Calculated effective electron mass, minimum direct gap and shear modulus for crystals that contain silicon

For 7 crystals that contain silicon, the table reports the effective electron mass, minimum direct gap and shear modulus, computed at the AM05 level in SIESTA.

```
crystal	electron mass (mₑ)	minimum direct gap (eV)	shear modulus (GPa)
ZnSiN2 (P3m1)	0.25	0.8	94.78
Mg2TiSiO6 (Cm)	1.68	3.8	61.35
SiCO4 (F-43m)	1.07	6.2	60.44
TiSiO4 (Cmmm)	0.81	1.0	144.89
SiO2 (rutile)	0.47	5.2	205.35
Mg2SiSnO6 (Cm)	0.40	2.1	41.27
VCoSi (half-Heusler)	0.33	1.0	108.50
```

In this table, the minimum direct gap and the shear modulus show no clear relation. Values of the shear modulus lie between 41.27 GPa, for Mg2SiSnO6, and 205.35 GPa, for SiO2.